**Crystals of three elements: calculated shear modulus and longitudinal speed of sound**

For 16 crystals of three elements, shear modulus and longitudinal speed of sound were computed using PET-MAD-S 1.6 in UPET, and the results are collected below.

```
crystal       structure  shear modulus (GPa)  longitudinal speed of sound (km/s)
Si7SnC8            P3m1               155.69                              10.239
Li3SbTe4           Cmmm                19.76                               3.417
MgGeN2             R-3m               155.20                               8.653
Cd2HgF6            Immm                30.99                               4.496
V2Cd2O7            C2/m                29.32                               5.318
WMoSi4             Cmme               176.40                               7.271
CaWS4            I4_1/a                16.92                               4.047
ReMoO6             P4mm                85.96                               6.929
TiGa6W             C2/m                69.28                               4.872
Ag3PSe4          Pmn2_1                13.10                               3.195
Sc2Sn2Te5            Cm                23.25                               3.470
Cd2SnS3          P2_1/m                29.09                               4.329
Cu2GeS3              Cm                24.77                               4.891
ZrPtGe     half-Heusler                52.72                               4.586
Ge2Pb5C3           P3m1                24.92                               3.260
Hg5SeS4           I-4m2                12.35                               3.032
```

Broadly, where the longitudinal speed of sound is higher, the shear modulus is higher too. Compare CaWS4 with Ge2Pb5C3. The longitudinal speed of sound of CaWS4 is 4.047 km/s, that of Ge2Pb5C3 3.260 km/s, and yet the shear modulus of CaWS4 (16.92 GPa) is lower than that of Ge2Pb5C3 (24.92 GPa). Compare Cu2GeS3 with Cd2HgF6 as well. The longitudinal speed of sound of Cu2GeS3 is higher (4.891 km/s vs 4.496 km/s), while the shear modulus of Cu2GeS3 is lower (24.77 GPa vs 30.99 GPa). Of all entries, WMoSi4 has the highest shear modulus (176.40 GPa) and Hg5SeS4 the lowest (12.35 GPa).